The table holds calculated surface energy and work function for 8 films with (010) faces that contain germanium. All runs used PBEsol in GPAW.

```
crystal	crystal structure	film	surface energy (J/m²)	work function (eV)
Ba2SiGe(010)	Amm2	10.0 Å	0.8	2.7
ZrTiSiGe(010)	P2_1/m	5.6 Å	1.8	3.9
NiPdGe2(010)	Pmc2_1	6.0 Å	1.7	4.3
TaW2Si4Ge2(010)	Cm	9.2 Å	2.3	4.4
Ti2SiGe(010)	P-6m2	3.5 Å	1.6	4.5
PdGe(010)	Pnma	5.4 Å	1.3	4.5
Ni2SiGe(010)	P2_1/m	3.4 Å	1.7	4.6
PtIrSiGe(010)	P2_1/m	3.6 Å	1.4	4.6
```

For surface energy, the range runs from 0.8 J/m² for Ba2SiGe(010) up to 2.3 J/m² for TaW2Si4Ge2(010). In this table, the surface energy and the work function show no clear relation.